# Calculated shear modulus and transverse speed of sound of crystals of space group P-6m2 that contain phosphorus

The table lists 9 crystals of space group P-6m2 that contain phosphorus. For each, it gives the shear modulus and transverse speed of sound. The values were calculated with r2SCAN in the unnamed plane-wave code.

```
crystal   shear modulus (GPa)  transverse speed of sound (km/s)
Mo2SiP                    129                               4.3
Mo2AsP                    130                               4.0
Nb2AsP                    113                               4.0
TaNbP2                    126                               3.8
Ta4NbP5                   128                               3.5
Mo2SbP                    105                               3.5
WP2                        88                               3.3
Ta2AsP                    124                               3.3
K2ZnCdP2                   25                               2.7
```

The transverse speed of sound ranged from 2.7 km/s for K2ZnCdP2 to 4.3 km/s for Mo2SiP. We saw a tendency in the table. Where the shear modulus was higher, the transverse speed of sound was mostly higher too. The tendency failed for Ta4NbP5 and Nb2AsP. Ta4NbP5 had a higher shear modulus (128 GPa against 113 GPa). But its transverse speed of sound of 3.5 km/s was lower than the 4.0 km/s of Nb2AsP. The mean transverse speed of sound was 3.9 km/s for the 3 crystals that contain molybdenum. It was 3.4 km/s for all other crystals.